### Maximum atomic spin moment and volume per atom for a set of crystals of three elements

For 7 crystals of three elements, the maximum atomic spin moment and volume per atom were calculated with PBE, using the unnamed code, and the results are collected in the following table.

```
crystal                max. spin moment of an atom (μB)  volume per atom (Å³)
Mn3FeSb4 (P2/m)                                     3.2                 19.61
MnIn2O4 (spinel)                                    4.0                 13.56
Mn3SnN (R-3m)                                       2.3                 12.60
Mn2WB4 (Immm)                                       1.7                  8.54
VCrSe4 (Imma)                                       2.5                 21.03
TiV3O8 (Immm)                                       0.8                 10.13
GdPtBi (half-Heusler)                               7.0                 26.11
```

As a rule, though with some exceptions, the crystals with a larger volume per atom are also those with a larger maximum atomic spin moment. VCrSe4 departs from this trend. Its volume per atom is larger than that of MnIn2O4 (21.03 Å³ against 13.56 Å³), yet its maximum atomic spin moment is smaller (2.5 μB against 4.0 μB). Of the crystals listed, GdPtBi has the largest maximum atomic spin moment, at 7.0 μB, and TiV3O8 the smallest maximum atomic spin moment, at 0.8 μB.